The following table holds calculated band gap and effective hole mass for 11 crystals of three elements. The calculations used PW91 and were run in GPAW 26.7.0. The structures entering these calculations are those obtained earlier by relaxation with r2SCAN. Mean atomic masses are given by the formula of each crystal and are not calculated results.

| crystal | structure | band gap (eV) | hole mass (mₑ) | mean atomic mass (u) |
|---|---|---|---|---|
| SiGeO4 | C2 | 4.216 | 3.0 | 27.45 |
| ScInO3 | R32 | 2.941 | 1.4 | 41.55 |
| MgGeN2 | Pna2_1 | 2.879 | 0.6 | 31.24 |
| SnSiO4 | C2 | 2.665 | 2.0 | 35.13 |
| K3MoBr6 | Fm-3m | 1.514 | 2.4 | 69.27 |
| ZrSiC2 | P3m1 | 0.895 | 0.4 | 35.83 |
| ZnSiN2 | P3m1 | 0.753 | 0.7 | 30.37 |
| MgGeAs2 | Pna2_1 | 0.740 | 0.2 | 61.69 |
| Ga2HgS4 | Ama2 | 0.688 | 0.5 | 66.90 |
| Al4SbAs3 | P3m1 | 0.602 | 0.3 | 56.81 |
| Zn2TeSe | P3m1 | 0.523 | 0.2 | 84.33 |

In most cases, where the effective hole mass is larger, the band gap is larger too. K3MoBr6 and ScInO3 go against this tendency: K3MoBr6 has the larger effective hole mass of the two (2.4 mₑ against 1.4 mₑ), yet its band gap, 1.514 eV, is smaller than that of ScInO3, 2.941 eV. Taking the 3 crystals that contain oxygen as a group, their mean band gap is 3.274 eV, against 1.074 eV for all others.